Computed values for crystals of three elements: density and mean nearest-neighbour distance

The table below gives the density and mean nearest-neighbour distance of 9 crystals of three elements, calculated with HSE06 in the unnamed plane-wave code. The mean atomic mass is not a calculated result but follows from the formula.

| crystal | structure | density (g/cm³) | mean atomic mass (u) | mean nearest-neighbour distance (Å) |
|---|---|---|---|---|
| Ta2RuW | Heusler | 16.6 | 161.7 | 2.76 |
| ZrHf3C4 | Cmmm | 11.1 | 84.3 | 2.32 |
| InCu6Sn | P-6m2 | 8.9 | 76.9 | 2.64 |
| BaReF6 | R-3m | 6.0 | 54.7 | 2.06 |
| LaZnAl | P-6m2 | 5.3 | 77.1 | 2.88 |
| Sr2TiO4 | I4/mmm | 5.0 | 41.0 | 2.10 |
| B4AsN3 | P-43m | 4.4 | 20.0 | 1.68 |
| ZnCN2 | R-3m | 4.1 | 26.4 | 1.46 |
| Al2PN | P4/mmm | 3.3 | 24.7 | 2.29 |

On the whole, a higher mean atomic mass goes with a larger mean nearest-neighbour distance. The tendency does not hold for BaReF6 and Al2PN. Here the crystal with the higher mean atomic mass, BaReF6 (54.7 u against 24.7 u), has the smaller mean nearest-neighbour distance (2.06 Å against 2.29 Å). The mean nearest-neighbour distance ranges from 1.46 Å for ZnCN2 to 2.88 Å for LaZnAl.